Table of calculated density, formation energy and volume per atom: crystals of three elements

Listed below are the density, formation energy and volume per atom of 7 crystals of three elements, as calculated with r2SCAN+SOC in the unnamed code. The mean atomic mass is not a result of the calculations but follows directly from the chemical formula.

| crystal | density (g/cm³) | formation energy (eV/atom) | volume per atom (Å³) | mean atomic mass (u) |
|---|---|---|---|---|
| SrAlGe (P-6m2) | 4.069 | -0.561 | 25.468 | 62.4 |
| ZrTiC2 (P-3m1) | 5.826 | -0.988 | 11.622 | 40.8 |
| NbAl6W (P4/mmm) | 5.947 | -0.302 | 15.309 | 54.8 |
| Zr4Si3Ge5 (Cm) | 6.355 | -0.628 | 17.687 | 67.7 |
| MgZn5Te6 (P-31m) | 6.376 | -0.324 | 24.236 | 93.1 |
| TlAgSe2 (I-42d) | 6.708 | -0.246 | 29.097 | 117.5 |
| Cu2AgSn3 (R-3c) | 8.125 | 0.074 | 20.134 | 98.5 |

Crystals with a higher density tend to have a higher formation energy as well. An exception to this tendency is provided by ZrTiC2 and SrAlGe: ZrTiC2 has the higher density of the two (5.826 g/cm³ against 4.069 g/cm³), yet its formation energy (-0.988 eV/atom) is lower than that of SrAlGe (-0.561 eV/atom). The highest formation energy in the table is found for Cu2AgSn3 (0.074 eV/atom), and the lowest formation energy for ZrTiC2 (-0.988 eV/atom).